# Calculated elastic constant C12, elastic constant C11, Debye temperature and elastic constant C44 for crystals that contain oxygen

Calculated data: elastic constant C12, elastic constant C11, Debye temperature and elastic constant C44 of 15 crystals that contain oxygen. Method: revPBE. Program: SIESTA.

| crystal | structure | C12 (GPa) | C11 (GPa) | elastic Debye temperature (K) | C44 (GPa) |
|---|---|---|---|---|---|
| HgO | zinc blende | 86 | 88.9 | 80.64 | 7.54 |
| LiBiO3 | R-3 | 63 | 139.2 | 248.52 | 8.78 |
| SnSiO4 | F-43m | 90 | 104.8 | 291.82 | 24.05 |
| SnCO4 | I-4 | 16 | 79.6 | 308.10 | 26.23 |
| ScInO3 | cubic perovskite | 68 | 220.1 | 398.24 | 26.24 |
| ReWO6 | P4/mmm | 46 | 633.6 | 585.14 | 65.45 |
| CrWO6 | P4/mmm | 54 | 524.9 | 650.50 | 66.71 |
| ScGaO3 | R32 | 137 | 295.7 | 587.14 | 67.77 |
| BaTaO3 | cubic perovskite | 91 | 317.2 | 443.01 | 76.89 |
| LaScO3 | cubic perovskite | 72 | 308.1 | 559.93 | 78.28 |
| BaZrO3 | cubic perovskite | 72 | 275.9 | 514.82 | 82.50 |
| GeSiO3 | cubic perovskite | 152 | 285.7 | 751.80 | 178.25 |
| SiPbO3 | cubic perovskite | 148 | 246.5 | 534.46 | 191.01 |
| CaSiO3 | cubic perovskite | 132 | 310.3 | 923.79 | 196.92 |
| SnSiO3 | cubic perovskite | 166 | 272.4 | 663.98 | 203.33 |

The Debye temperature of CaSiO3 is 923.79 K, the highest here. The Debye temperature of HgO is 80.64 K, the lowest here. There is a tendency here. Crystals with a higher elastic constant C44 usually have a higher Debye temperature.

BaZrO3 goes against this: its elastic constant C44 is higher than that of CrWO6 (82.50 GPa against 66.71 GPa), yet its Debye temperature is lower (514.82 K against 650.50 K). Split the table by whether the crystals contain silicon. The 5 that do have a mean Debye temperature of 633.17 K. The others average 437.60 K.